Each of the 9 crystals of four elements in the table has its maximum zone-centre phonon frequency without LO shift, volume per atom and minimum optical phonon frequency listed, as calculated with CHGNet 0.3.0+D3(BJ) in the chgnet package.

```
crystal    structure  max. phonon at Γ, no LO shift (cm⁻¹)  volume per atom (Å³)  min. optical phonon at Γ (cm⁻¹)
Ca2ScPO6        I4/m                                   810                 10.59                            -50.8
LiV4BiO12        P-1                                   812                 11.86                            -57.7
Ca2NiPtO6      P-3m1                                   709                 11.93                            -91.0
Ca2ScNbO6       I4/m                                   853                 12.49                           -143.2
Sr2NiPtO6      P-3m1                                   666                 12.87                            -31.8
Hf2TiVO8          Cm                                   804                 13.19                            -34.0
KNaMnF4         I4mm                                   414                 15.88                           -122.8
RbKMnF4         I4mm                                   360                 17.44                             69.4
Al4SbAsP2       Pmm2                                   378                 22.35                             30.2
```

The volume per atom and the maximum zone-centre phonon frequency without LO shift tend to move in opposite directions: a larger volume per atom usually comes with a lower maximum zone-centre phonon frequency without LO shift. Ca2ScNbO6 and Ca2ScPO6 go against this. The volume per atom is 12.49 Å³ for Ca2ScNbO6 and 10.59 Å³ for Ca2ScPO6, while the maximum zone-centre phonon frequency without LO shift is 853 cm⁻¹ for Ca2ScNbO6 and 810 cm⁻¹ for Ca2ScPO6, so Ca2ScNbO6 has the higher maximum zone-centre phonon frequency without LO shift despite its larger volume per atom. Of all entries, Al4SbAsP2 has the largest volume per atom (22.35 Å³) and Ca2ScPO6 the smallest volume per atom (10.59 Å³).

In the table above, a negative phonon frequency stands for an imaginary one, which means the structure is not stable in this form.